### Maximum zone-centre phonon frequency without LO shift and shear modulus of crystals that contain silicon

Below you find the maximum zone-centre phonon frequency without LO shift and shear modulus of 10 crystals that contain silicon. None of these values were measured. They were calculated with PET-OMAD-S in UPET. One column is different from the others. The mean atomic mass comes from the formula, not from the calculations.

\begin{tabular}{lrrr}
\hline
crystal & max. phonon at Γ, no LO shift (cm⁻¹) & mean atomic mass (u) & shear modulus (GPa) \\
\hline
WMoSi2Ge2 (P4mm) & 366.74 & 80 & 147 \\
Si4GeCN8 (R3m) & 992.60 & 22 & 139 \\
Ti3VSi2Ge2 (Pm) & 454.19 & 49 & 82 \\
TiNb3Si2C6 (P3m1) & 787.64 & 38 & 65 \\
Hf3Si5Ge4C4 (Pm) & 899.10 & 63 & 49 \\
Si5Ge (I-4m2) & 491.71 & 36 & 49 \\
Si5Ge7 (P3) & 458.10 & 54 & 45 \\
LiLaSi (P6\_3/mmc) & 407.17 & 58 & 33 \\
Si3Pb (Fmm2) & 442.23 & 73 & 25 \\
Cu2HgSiTe4 (I-42m) & 344.15 & 108 & 19 \\
\hline
\end{tabular}

- Which crystal has the highest maximum zone-centre phonon frequency without LO shift? The answer is Si4GeCN8, with 992.60 cm⁻¹. The lowest maximum zone-centre phonon frequency without LO shift is found for Cu2HgSiTe4, with 344.15 cm⁻¹.
- Now compare the maximum zone-centre phonon frequency without LO shift with the mean atomic mass. Crystals with a higher maximum zone-centre phonon frequency without LO shift mostly have a lower mean atomic mass. This is a tendency, not a strict rule.
- Not every crystal follows this trend. Compare Hf3Si5Ge4C4 with Ti3VSi2Ge2. Hf3Si5Ge4C4 has the higher maximum zone-centre phonon frequency without LO shift of the two, 899.10 cm⁻¹ against 454.19 cm⁻¹. Yet its mean atomic mass is higher, 63 u against 49 u.
- Some crystals contain carbon. There are 3 of them. On average, their maximum zone-centre phonon frequency without LO shift is 893.11 cm⁻¹. For the others, the average is 423.47 cm⁻¹.